Point defects in crystals that contain chromium: change in volume per atom and distance to the site's neighbours

For 11 point defects in crystals that contain chromium, the table lists change in volume per atom and distance to the site's neighbours as calculated at the PET-MAD-S 1.6 level in UPET.

```
crystal	crystal structure	defect	change in volume (%)	mean distance to neighbours (Å)
CrMo3C2N2	P-3m1	O-doped, cell of 32 atoms	0.30	2.254
Cr3Ge	Pm-3n	8.33% V	1.28	2.664
CrWN2	Pmm2	25% Nb, −1.6% biaxial strain in the (001) plane	0.16	2.141
ThCr2B6	Immm	8.33% F	4.35	2.062
Ta3CrMo2N6	P3m1	16.7% O	0.17	2.285
NbCrN	P4/nmm	12.5% Cu, −1.2% biaxial strain in the (001) plane	0.08	2.177
Cr3Si	Pm-3n	12.5% As	0.39	2.532
Cr3Ga	Pm-3n	12.5% Ge	-0.08	2.535
Cr3Ir	Pm-3n	25% Ru	-0.21	2.546
CrMoCN	P-6m2	O-doped, cell of 32 atoms	-0.09	2.162
Cr2AlC	P6_3/mmc	12.5% In	1.56	2.775
```

There is no evident tendency linking distance to the site's neighbours and change in volume per atom among these entries.